### Properties of crystals of three elements: formation energies

For 14 crystals of three elements, the formation energies were computed with RPA@r2SCAN using VASP 6.6.1, and the results are given in the table. Before these calculations, all structures had been relaxed using r2SCAN. The chemical formula fixes the mean atomic mass, so this quantity requires no calculation.

| crystal | structure | formation energy (eV/atom) | mean atomic mass (u) |
|---|---|---|---|
| VRuGe | P-6m2 | -0.254 | 74.88 |
| LiInC | half-Heusler | 0.302 | 44.59 |
| TiIrAs | half-Heusler | -0.847 | 105.00 |
| Mo2SiGe | Cmmm | 0.107 | 73.15 |
| NbTlPt | half-Heusler | -0.161 | 164.12 |
| CoAuSn2 | P-3m1 | -0.100 | 123.33 |
| W2Mo3N5 | P-6m2 | -0.239 | 72.56 |
| TiCo2Si2 | I4/mmm | -0.480 | 44.38 |
| CoPdO2 | R-3m | -0.957 | 49.34 |
| BaIr2B2 | I4/mmm | -0.499 | 108.68 |
| ScAuSi | half-Heusler | -0.617 | 90.00 |
| TiAl2Co | P4/mmm | -0.436 | 40.19 |
| Ni2BC | Amm2 | 0.188 | 35.05 |
| Al3As2P | I-4m2 | -0.708 | 43.63 |

Among these crystals, LiInC shows the highest formation energy (0.302 eV/atom), while CoPdO2 shows the lowest (-0.957 eV/atom). No clear relation between the mean atomic mass and the formation energy is apparent in this table. A similar mean atomic mass, 44.59 u for LiInC and 44.38 u for TiCo2Si2, does not imply a similar formation energy here, since the values are 0.302 eV/atom and -0.480 eV/atom.